Listed here are 10 crystals that contain strontium with their net spin moment per atom, volume per atom and formation energy, calculated at the PBE level using VASP. The mean atomic mass in the table is not a result of the calculations but follows from the chemical formula. As is usual for PBE, the volumes are likely slightly too large and the densities slightly too low.

```
crystal,net moment per atom (μB),volume per atom (Å³),formation energy (eV/atom),mean atomic mass (u)
Sr13Al12Co2 (C2/m),0.052,29.2,-0.12,59
Sr2MnGe3 (Pnnm),0.000,24.6,-0.37,75
SrIn3Ni2 (P6/mmm),0.000,21.2,-0.23,92
Sr2Ni2Si3 (Cmcm),0.000,19.1,-0.33,54
Sr3Mg2Ni8Sn (C2/m),0.000,18.9,-0.08,64
SrFeSO (Pmmm),0.798,18.7,-1.30,48
Sr2Mn14In3 (R-3),0.007,17.7,0.34,68
SrFe3Ni6As5 (P6_3/mmc),0.066,14.5,-0.34,65
Sr3Ni2O5 (Immm),0.081,14.0,-2.00,46
Sr3Fe8B6 (Fmmm),0.536,12.4,-0.06,46
```

Crystals with a larger net spin moment per atom mostly have a lower mean atomic mass. The tendency does not hold for SrFe3Ni6As5 and Sr2Ni2Si3. The net spin moment per atom is 0.066 μB for SrFe3Ni6As5 and 0.000 μB for Sr2Ni2Si3, so it is larger for SrFe3Ni6As5, whereas the mean atomic mass of SrFe3Ni6As5 (65 u) is higher than that of Sr2Ni2Si3 (54 u). Another case I found runs against the trend as well. For Sr2Mn14In3 the net spin moment per atom is 0.007 μB and for Sr3Mg2Ni8Sn it is 0.000 μB, so Sr2Mn14In3 has the larger net spin moment per atom. Even so, the mean atomic mass of Sr2Mn14In3, 68 u, is higher than that of Sr3Mg2Ni8Sn, 64 u. Averaged over the 3 crystals that contain iron, the net spin moment per atom is 0.467 μB. For the rest of the table, the mean is 0.020 μB.